## Silicon-doped crystals: gap between filled and empty levels and maximum atomic spin moment

With the unnamed code, the gap between filled and empty levels and maximum atomic spin moment were computed at the r2SCAN level for 6 silicon-doped crystals, which are collected in the following table. The geometries are those obtained from an earlier relaxation with PBE.

```
crystal    crystal structure                      defect  gap between filled and empty levels (eV)  max. spin moment of an atom (μB)
Ti4Bi2O11               C2/m  Si-doped, cell of 34 atoms                                      1.21                              0.11
Mg3BN3              P6_3/mmc  Si-doped, cell of 56 atoms                                      0.67                              0.12
AlN              zinc blende  Si-doped, cell of 54 atoms                                      0.00                              0.19
Sc4AlInN6                 C2  Si-doped, cell of 48 atoms                                      0.38                              0.19
InAlN2                    Cm  Si-doped, cell of 36 atoms                                      0.04                              0.20
NaGe2N3               Cmc2_1  Si-doped, cell of 36 atoms                                      1.30                              0.23
```

The maximum atomic spin moment ranges from 0.11 μB for Si-doped Ti4Bi2O11 to 0.23 μB for Si-doped NaGe2N3. When the crystals are ordered by maximum atomic spin moment, the values of the gap between filled and empty levels show no clear trend. A mean maximum atomic spin moment of 0.19 μB is obtained for the 3 crystals that contain aluminium, compared with 0.15 μB for the others.